Calculations with RPBE in the unnamed plane-wave code supplied the volume per atom, density of states at the Fermi level, formation energy and density shown for the 7 crystals of two elements in this table.

| crystal | volume per atom (Å³) | DOS at the Fermi level (states/eV per atom) | formation energy (eV/atom) | density (g/cm³) |
|---|---|---|---|---|
| TaV2 (cubic Laves) | 15.4 | 1.92 | -0.11 | 10.15 |
| HfV2 (cubic Laves) | 16.8 | 2.70 | 0.04 | 9.26 |
| ZrV2 (cubic Laves) | 17.0 | 2.20 | 0.04 | 6.30 |
| RuSi2 (fluorite) | 15.5 | 0.91 | -0.22 | 5.63 |
| CoSi2 (fluorite) | 13.0 | 0.36 | -0.42 | 4.88 |
| NiSi2 (fluorite) | 13.7 | 0.31 | -0.31 | 4.64 |
| TiSi2 (fluorite) | 18.0 | 1.07 | 0.17 | 3.21 |

As a rule, though with exceptions, a crystal whose volume per atom is larger also has a higher formation energy. Not every pair follows it, however. For RuSi2 the volume per atom is 15.5 Å³ and for TaV2 it is 15.4 Å³, so RuSi2 has the larger volume per atom, but its formation energy of -0.22 eV/atom is lower than the -0.11 eV/atom found for TaV2. Of the crystals in the table, TiSi2 has the largest volume per atom, at 18.0 Å³, and CoSi2 has the smallest, at 13.0 Å³.